The table below lists the Young's modulus, elastic constant C11 and bulk modulus of 12 crystals that contain manganese, as calculated with SevenNet-l3i5 in SevenNet.

```
crystal      structure  Young's modulus (GPa)  C11 (GPa)  bulk modulus (GPa)
LaMnZn2         P4/mmm                     67         59                54.7
MnZnTe2           P312                     27         64                44.6
La2MnFeSi2       P-4m2                     71        117                60.6
MnAg3       Cu3Au type                     66        122               102.2
MnAu3       Cu3Au type                     63        155               129.6
Mn6CoIrN2        Fm-3m                     95        159               118.6
Mn3Zn2Au         P-3m1                     74        169               110.5
Mn3CoNiPt         P4mm                    143        187               135.1
SrMnTeO6          P312                    108        194                88.1
Sr2MnAlO6       P4/mmm                    186        232               139.6
Mn3Ga            Pm-3n                    194        325               220.5
VMn3N            Pm-3m                    261        416               152.8
```

The elastic constant C11 ranges from 59 GPa for LaMnZn2 to 416 GPa for VMn3N. A general tendency may be observed here: the higher the Young's modulus, the higher, as a rule, the elastic constant C11.

The tendency does not hold in every case. Compare LaMnZn2 and MnAu3: the former has the higher Young's modulus (67 GPa against 63 GPa), but its elastic constant C11 is lower (59 GPa against 155 GPa). Averaged over the 3 crystals that contain zinc, the elastic constant C11 is 97 GPa. For the remaining crystals the mean is 212 GPa.

Whether each of these crystals can be made is not settled by calculations of this kind. Some of them exist only on paper.